The table below lists the density of states near the Fermi level and outward shift of the neighbours of 14 point defects in crystals that contain sulfur, all calculated with rVV10 in the unnamed code.

```
crystal,crystal structure,defect,DOS within 0.4 eV of the Fermi level (states/eV per atom),mean outward shift of neighbours (Å)
HfWSe2S2,P3m1,"Se vacancy (next to 3 Hf), cell of 23 atoms",0.2,0.23
Pt5Se8S2,Cm,"S vacancy (site 2 of 2), cell of 29 atoms",0.3,0.01
Nb2Sn2SeS7,P3m1,"Nb vacancy (next to 3 S and 3 Se), cell of 35 atoms",0.3,0.18
Hf3TaSe6S2,P2/m,"Se-on-S antisite, cell of 36 atoms",0.3,0.03
Hf2Te3S,C2/m,"S vacancy, cell of 35 atoms",0.3,0.45
TaWMoS6,P3m1,"S-on-W antisite, cell of 36 atoms",0.4,0.08
Zr3Te2S4,P3m1,"S vacancy (site 2 of 4), cell of 35 atoms",0.4,0.05
NbWSe3S,Pmm2,"W-on-Nb antisite (next to 6 Se), cell of 24 atoms",0.4,-0.04
NbWSeS3,Cm,"S vacancy (site 6 of 6), cell of 23 atoms",0.4,-0.15
TaS2,R3m,"S vacancy (site 2 of 4), cell of 23 atoms",0.4,0.19
TiMoSe2S2,P3m1,"Se-on-Mo antisite, cell of 24 atoms",0.4,0.12
MoSnSe2S2,P3m1,"Mo vacancy (site 2 of 2), cell of 35 atoms",0.4,0.16
GaNiS2Br2,Pmm2,"Ni vacancy, cell of 23 atoms",0.6,0.18
NbMoS4,P-6m2,"Mo vacancy, cell of 23 atoms",0.6,0.10
```

The S vacancy in Hf2Te3S has the largest outward shift of the neighbours in the table at 0.45 Å, and the S vacancy in NbWSeS3 the smallest at −0.15 Å. There is no clear trend linking outward shift of the neighbours to density of states near the Fermi level among these crystals. 3 of the crystals contain hafnium. Their outward shift of the neighbours averages 0.24 Å, while the others come to 0.08 Å.